## Summary of density and mean nearest-neighbour distance for crystals that contain platinum

Calculations with r2SCAN in the unnamed code were carried out for 11 crystals that contain platinum, and the resulting density and mean nearest-neighbour distance are collected below. Unlike the other values, the mean atomic mass was not calculated but taken from the formula.

```
crystal                density (g/cm³)  mean nearest-neighbour distance (Å)  mean atomic mass (u)
Pt3TeO6 (R3)                    10.085                                 2.02                  80.9
NiPt2 (I4/mmm)                  17.906                                 2.60                 149.6
PtRh (P-3m1)                    16.924                                 2.68                 149.0
PtSi2 (Pnnm)                     8.702                                 2.39                  83.8
NbPt2Mo5 (P-4m2)                12.668                                 2.57                 120.4
PtTe2 (Pa-3)                    10.168                                 2.74                 150.1
Pt2Si (P-62m)                   15.893                                 2.41                 139.4
Ni3Pt5Si8Ge8 (I4/mmm)            8.454                                 2.44                  81.5
Ta2Al5Pt (P4/mmm)                9.072                                 2.73                  86.5
PdPtSi (Pm)                     12.690                                 2.44                 109.9
PtSn3P2 (P1)                     7.395                                 2.52                 102.2
```

Crystals with a higher mean atomic mass tend to have a larger mean nearest-neighbour distance as well, though not without exceptions. One departure from this is found for Pt2Si compared with Ta2Al5Pt. The mean atomic mass is higher for Pt2Si (139.4 u against 86.5 u), but the mean nearest-neighbour distance is smaller (2.41 Å against 2.73 Å).

Values of the mean nearest-neighbour distance range from 2.02 Å for Pt3TeO6 to 2.74 Å for PtTe2. Although the mean atomic mass is almost equal for Pt3TeO6 and Ni3Pt5Si8Ge8 (80.9 u against 81.5 u), the mean nearest-neighbour distance differs clearly, at 2.02 Å and 2.44 Å.